The table lists 9 crystals of space group C2/m that contain sulfur together with their volume per atom and bulk modulus, as calculated with MACE-MPA-0 in MACE.

<table>
<tr><th>crystal</th><th>volume per atom (Å³)</th><th>bulk modulus (GPa)</th></tr>
<tr><td>Cr2FeSe2S2</td><td>17.83</td><td>48.7</td></tr>
<tr><td>VMoSn2S8</td><td>21.86</td><td>37.0</td></tr>
<tr><td>K2TlBi3S6</td><td>27.98</td><td>36.9</td></tr>
<tr><td>Mg6Si2SO</td><td>18.72</td><td>61.1</td></tr>
<tr><td>K2LaLuS4</td><td>27.23</td><td>39.0</td></tr>
<tr><td>HfVSn2S8</td><td>22.62</td><td>42.4</td></tr>
<tr><td>MgS2</td><td>20.63</td><td>64.0</td></tr>
<tr><td>TiPt2SnS8</td><td>21.34</td><td>42.4</td></tr>
<tr><td>Li2ScBiS4</td><td>20.02</td><td>43.0</td></tr>
</table>

MgS2 comes out on top for bulk modulus with 64.0 GPa, while K2TlBi3S6 sits at the bottom with 36.9 GPa. Where the bulk modulus is higher, the volume per atom is usually smaller. MgS2 and Cr2FeSe2S2 go against this. The bulk modulus of MgS2 is higher (64.0 GPa versus 48.7 GPa), but its volume per atom, 20.63 Å³, is larger than the 17.83 Å³ of Cr2FeSe2S2. The bulk modulus barely separates VMoSn2S8 from K2TlBi3S6, at 37.0 GPa and 36.9 GPa, while the volume per atom does, at 21.86 Å³ and 27.98 Å³.